What follows is a table of change in volume per atom, distance to the site's neighbours and density of states near the Fermi level for 16 point defects in crystals that contain titanium, computed with PBE+D3(BJ) in VASP 6.6.1.

```
crystal     crystal structure                                             defect  change in volume (%)  mean distance to neighbours (Å)  DOS within 0.4 eV of the Fermi level (states/eV per atom)
Ti2TeSe2S               P-3m1                                            8.33% P                  -0.5                           2.3820                                                      0.585
TiPt2Se6                P-3m1                          P-doped, cell of 36 atoms                  -1.0                           2.3824                                                      0.307
ZrTiSe2S2               P-3m1                                            12.5% P                  -1.5                           2.4333                                                      0.228
TiPt2Se4S2               P3m1                                             25% As                  -2.0                           2.4762                                                      0.446
ZrTiCl6                 P-31m                                           16.7% Se                   2.8                           2.4896                                                      0.195
TiS2                CdI2 type   16.7% Sc, +3% biaxial strain in the (0001) plane                  -0.5                           2.5246                                                      0.221
TiNbSn2S8                P3m1                         In-doped, cell of 36 atoms                  -0.5                           2.5798                                                      0.366
TiPtS4                  P-3m1                         In-doped, cell of 24 atoms                   0.7                           2.5836                                                      0.181
HfTi4Se10               P-3m1                         Ta-doped, cell of 45 atoms                   0.2                           2.5853                                                      0.325
TiPtTe3S                   Pm                         Se-doped, cell of 24 atoms                  -1.2                           2.5948                                                      0.284
TiSnSe2S2                P3m1                                              25% P                  -2.4                           2.6552                                                      0.324
Hf2TiSe6                 C2/m                                           16.7% In                   0.5                           2.7414                                                      0.235
TiSeS                    P3m1                         Te-doped, cell of 27 atoms                   1.6                           2.7582                                                      0.302
TiPtSnSe6                P3m1                         Cl-doped, cell of 36 atoms                   0.6                           2.7649                                                      0.308
TiSnTe4                  P3m1                         Nb-doped, cell of 24 atoms                  -0.2                           2.8220                                                      0.633
ZrTiSe4                  P2/m  12.5% Bi, −1.5% biaxial strain in the (100) plane                   3.6                           2.9760                                                      0.456
```

In this table, distance to the site's neighbours and density of states near the Fermi level don't appear to be related in any clear way.